Calculated ionisation energy, electron affinity and minimum direct gap for films with (001) faces

The table holds the ionisation energy, electron affinity and minimum direct gap of 10 films with (001) faces. All values are my own calculations with RPBE, run in SIESTA. The geometries come from an earlier relaxation with PBEsol.

```
crystal       crystal structure              film  ionisation energy (eV)  electron affinity (eV)  minimum direct gap (eV)
HfO2(001)                rutile            11.2 Å                   5.058                    1.41                      3.7
ZrHfO4(001)                P2/c             7.9 Å                   5.471                    2.03                      3.4
Mg4ZnO5(001)               Immm            14.9 Å                   4.116                    2.10                      2.0
LiAlO2(001)            P4_12_12             4.7 Å                   5.970                    2.34                      3.6
YNbO4(001)                 P2/c            10.5 Å                   6.802                    3.33                      3.6
Si3Ge2(001)                C2/m  10.6 Å, H-capped                   4.768                    3.44                      1.4
KBrO4(001)               I4_1/a             6.5 Å                   7.155                    3.75                      3.4
Al4SiO8(001)               C2/m             7.4 Å                   6.442                    3.94                      2.5
Ta3N5(001)                 Cmcm             5.1 Å                   4.748                    4.00                      0.8
GeSnO4(001)              P2_1/c             7.4 Å                   7.075                    6.15                      0.9
```

Crystals with a larger electron affinity mostly have a smaller minimum direct gap, though not without exceptions. An exception I find is KBrO4(001), whose electron affinity (3.75 eV) is larger than that of Mg4ZnO5(001) (2.10 eV) while its minimum direct gap (3.4 eV) is larger than that of Mg4ZnO5(001) (2.0 eV).

Al4SiO8(001) and Ta3N5(001) are almost equal in electron affinity, at 3.94 eV and 4.00 eV. Their minimum direct gaps, 2.5 eV and 0.8 eV, are not. HfO2(001) has the largest minimum direct gap in the table, 3.7 eV, and Ta3N5(001) the smallest, 0.8 eV.